## Results for crystals of space group F-43m, minimum optical phonon frequency and mean nearest-neighbour distance

Here are calculated values for 8 crystals of space group F-43m, covering minimum optical phonon frequency and mean nearest-neighbour distance, obtained with PET-OMAD-S using UPET 0.3.1.

```
crystal   min. optical phonon at Γ (cm⁻¹)  mean nearest-neighbour distance (Å)
Cd2AgSn                             63.28                                 3.02
MgCdAgSn                            64.08                                 3.00
Na2HgSn                             71.54                                 3.12
WTeS                                74.73                                 2.52
ZnPt2Sn                             94.25                                 2.76
AlAgRuW                            102.70                                 2.69
Li2InIr                            151.10                                 2.70
Li2GaPd                            157.98                                 2.60
```

Crystals with a larger mean nearest-neighbour distance tend to have a lower minimum optical phonon frequency, though the trend is not strict. One pair that goes against the trend is Li2InIr and WTeS. The mean nearest-neighbour distance is 2.70 Å for Li2InIr and 2.52 Å for WTeS, while the minimum optical phonon frequency is 151.10 cm⁻¹ and 74.73 cm⁻¹, so the minimum optical phonon frequency of Li2InIr is higher despite its larger mean nearest-neighbour distance. Of all the entries, Na2HgSn shows the largest mean nearest-neighbour distance (3.12 Å) and WTeS the smallest (2.52 Å). AlAgRuW and Li2InIr are close in mean nearest-neighbour distance (2.69 Å compared with 2.70 Å) while their minimum optical phonon frequency values, 102.70 cm⁻¹ and 151.10 cm⁻¹, are well apart.